The following table presents calculated values of the Young's modulus and Debye temperature for 9 crystals that contain phosphorus. The calculations were performed in VASP 6.6.1 with PBE.

```
crystal	Young's modulus (GPa)	elastic Debye temperature (K)
ZrCoP2 (P4/nmm)	215.8	507.0
SrLi2MgP2O8 (P-3)	132.3	585.5
Al5GaAs4P2 (Cm)	106.2	409.0
Ga5As4P (R3m)	104.2	341.5
Ga4SbAsP2 (P-42m)	100.4	337.8
Al2SbP (P-4m2)	91.0	367.9
AlGaSbP (Pmm2)	91.0	335.8
In3As2P (I-4m2)	68.5	248.8
Al2In2Sb2AsP (Pm)	67.8	261.1
```

Among these crystals, the Young's modulus is highest for ZrCoP2 (215.8 GPa) and lowest for Al2In2Sb2AsP (67.8 GPa). In most cases, a higher Young's modulus is accompanied by a higher Debye temperature. Ga4SbAsP2 departs from this tendency: its Young's modulus is higher than that of Al2SbP (100.4 GPa against 91.0 GPa), yet its Debye temperature is lower (337.8 K against 367.9 K). A mean Young's modulus of 89.4 GPa is found for the 5 crystals that contain arsenic, compared with 132.5 GPa for the rest of the table.